Data on lattice parameters a for crystals of space group P-6

Using SIESTA 5.4.2 with revPBE, we calculated the lattice parameters a of 8 crystals of space group P-6, and the results are collected in the table. Unlike the other columns, the mean atomic mass comes directly from the formula, not from calculation.

```
crystal	a (Å)	mean atomic mass (u)
TaRuC2	5.29	77
Ta3V2CrC6	5.15	64
TaNbC2	5.34	74
Ta2NbC3	5.33	82
TaVC2	5.14	64
TaCrC2	5.12	64
Ta2NbP3	6.24	91
Ta2NbN3	5.26	83
```

Sorting by mean atomic mass shows a tendency: the higher the mean atomic mass, the larger the lattice parameter a, with some departures. Ta2NbN3 and TaNbC2 run against this tendency: Ta2NbN3 has the higher mean atomic mass of the two (83 u against 74 u), yet its lattice parameter a is smaller (5.26 Å against 5.34 Å). Crystals that contain niobium, 4 in all, reach a mean lattice parameter a of 5.54 Å. The remaining ones come to 5.17 Å.